This table collects our PBE results for the electron affinity and band gap of 10 films that contain sulfur. We run all calculations in CP2K 2026.2. All structures have already been relaxed with PBEsol, and we use them as they are.

```
crystal          crystal structure    film  electron affinity (eV)  band gap (eV)
PdPtS2(110)                   Pmm2  12.1 Å                     5.1            0.2
Ir2SbAsS2(001)                P2_1   5.9 Å                     4.4            0.4
MnCd2S3(010)                  Imm2  12.1 Å                     4.4            0.8
Ge4TeSeS2(010)                  Cm   7.9 Å                     4.1            0.8
TiAg4S4(100)                 I-42m  11.8 Å                     4.8            0.9
Al2CS(11-20)                  P3m1   6.9 Å                     3.3            1.6
ZnHgS2(11-20)                 P3m1   7.9 Å                     4.3            1.6
Zn2SO(010)                      Cm  15.6 Å                     4.3            1.8
Cd5Se2S3(11-20)                R3m   4.2 Å                     3.8            2.1
Cd2PbS3(100)                  Imm2   4.2 Å                     3.0            2.5
```

The band gap is largest for Cd2PbS3(100), at 2.5 eV, and smallest for PdPtS2(110), at 0.2 eV. Crystals with a larger band gap mostly have a smaller electron affinity.

The tendency does not hold for TiAg4S4(100) and Ir2SbAsS2(001). Although TiAg4S4(100) has the larger band gap of the two, 0.9 eV against 0.4 eV, its electron affinity of 4.8 eV is larger than the 4.4 eV of Ir2SbAsS2(001). The 3 crystals that contain cadmium have a mean band gap of 1.8 eV, the others one of 1.0 eV.